Using FLEUR MaX-R8.1 with LDA (VWN), the Fermi velocities were calculated for 10 crystals of the Cu3Au type, and the results are collected in the table below. The crystal structures used here had been relaxed beforehand with a different method, PBE. The mean atomic mass is included for comparison. It is found from the formula rather than from the calculations.

| crystal | mean Fermi velocity (×10⁵ m/s) | mean atomic mass (u) |
|---|---|---|
| Ag3Au | 10.41 | 130.15 |
| AuSn3 | 8.50 | 138.28 |
| Zn3Au | 12.03 | 98.28 |
| YPb3 | 5.71 | 177.63 |
| La3Ga | 3.09 | 121.61 |
| Fe3Pt | 3.04 | 90.65 |
| Au3Pd | 7.88 | 174.33 |
| Ni3Pt | 2.43 | 92.79 |
| La3Sn | 3.08 | 133.86 |
| Cu3Au | 8.55 | 96.90 |

Looking at the Fermi velocity, the two ends of the range are Zn3Au with 12.03 ×10⁵ m/s and Ni3Pt with 2.43 ×10⁵ m/s. In this table, there is no clear relation between the Fermi velocity and the mean atomic mass. For the crystals that contain gold, 5 in total, the mean Fermi velocity is 9.47 ×10⁵ m/s. For the rest it is 3.47 ×10⁵ m/s.